### Calculated density, formation energy and mean nearest-neighbour distance of crystals of space group I4_1md

Listed: density, formation energy and mean nearest-neighbour distance of 15 crystals of space group I4_1md. All values were calculated with MACE-MPA-0+D3(BJ) in MACE.

| crystal | density (g/cm³) | formation energy (eV/atom) | mean nearest-neighbour distance (Å) |
|---|---|---|---|
| HfTiO4 | 6.989 | −3.47 | 1.9750 |
| HfSiO4 | 7.394 | −3.18 | 1.8124 |
| TaAlO4 | 7.200 | −3.12 | 1.9177 |
| ZrSiO4 | 4.832 | −3.04 | 1.8179 |
| TiSiO4 | 4.233 | −3.00 | 1.7986 |
| TiSnO4 | 5.578 | −2.54 | 1.9750 |
| GeSnO4 | 6.436 | −1.87 | 1.9236 |
| GdAgSeO | 7.803 | −1.59 | 2.3512 |
| LuAgSeO | 8.666 | −1.58 | 2.3000 |
| YAgSeO | 6.450 | −1.56 | 2.3519 |
| ScAgSeO | 5.970 | −1.48 | 2.2311 |
| NbN | 8.229 | −1.11 | 2.2177 |
| Ga2TeS2 | 4.283 | −0.62 | 2.3579 |
| Bi2TeS2 | 6.377 | −0.15 | 2.7086 |
| As2TeS2 | 4.316 | −0.01 | 2.3995 |

Of all entries, the formation energy is highest for As2TeS2, at −0.01 eV/atom, and lowest for HfTiO4, at −3.47 eV/atom. The mean nearest-neighbour distance and the formation energy tend to increase together. Against the tendency, the formation energy of HfTiO4 is lower than that of TiSiO4 (−3.47 eV/atom against −3.00 eV/atom), although HfTiO4 has the larger mean nearest-neighbour distance (1.9750 Å against 1.7986 Å). GdAgSeO and NbN likewise depart from the tendency. The mean nearest-neighbour distance of GdAgSeO is larger (2.3512 Å against 2.2177 Å), but its formation energy, at −1.59 eV/atom, is lower than the −1.11 eV/atom of NbN. It is not shown by these calculations that all of the crystals can be made. Some exist only on paper.